**Results for crystals of three elements: minimum optical phonon frequency and shear modulus**

Below are calculated values for 18 crystals of three elements. The table gives the minimum optical phonon frequency and shear modulus, computed with SevenNet-l3i5 in SevenNet 0.13.0.

| crystal | structure | min. optical phonon at Γ (cm⁻¹) | shear modulus (GPa) |
|---|---|---|---|
| RbNbSe3 | Amm2 | 40 | 12.03 |
| In5As4N | Cm | 50 | 22.53 |
| VCrN2 | P4/mmm | −169 | 51.23 |
| KPbF3 | cubic perovskite | −86 | 16.23 |
| BaSnO2 | P2_1/c | 33 | 19.66 |
| Sc3In5N8 | P222 | 90 | 43.79 |
| Mn2NiTe4 | spinel | 45 | 17.96 |
| Cu3AuSn4 | P2/m | 29 | 18.37 |
| Fe6CoPt | P4/mmm | 61 | 57.82 |
| VMo2C3 | P-6m2 | 82 | 159.56 |
| HfTaSi | Fmmm | 85 | 72.26 |
| ZnBi2O6 | P4_2/mnm | 57 | 46.65 |
| BaTiO3 | R3m | 155 | 36.77 |
| ZrCo6Mo | Pmm2 | 61 | 41.91 |
| VSiGe | Fdd2 | 129 | 76.97 |
| Nb3CrO8 | Immm | 83 | 63.03 |
| MgGeN2 | R-3m | 161 | 87.51 |
| ZrHf3Si8 | Cm | 88 | 70.58 |

The minimum optical phonon frequency and the shear modulus tend to rise together. A higher minimum optical phonon frequency usually comes with a higher shear modulus. BaTiO3 and VMo2C3 go against this. BaTiO3 has a higher minimum optical phonon frequency (155 cm⁻¹ against 82 cm⁻¹), yet its shear modulus is lower (36.77 GPa against 159.56 GPa). The highest minimum optical phonon frequency belongs to MgGeN2, at 161 cm⁻¹. The lowest belongs to VCrN2, at −169 cm⁻¹.

In the table of phonon frequencies, a negative value stands for an imaginary frequency. An imaginary frequency means that the structure is not stable in this form.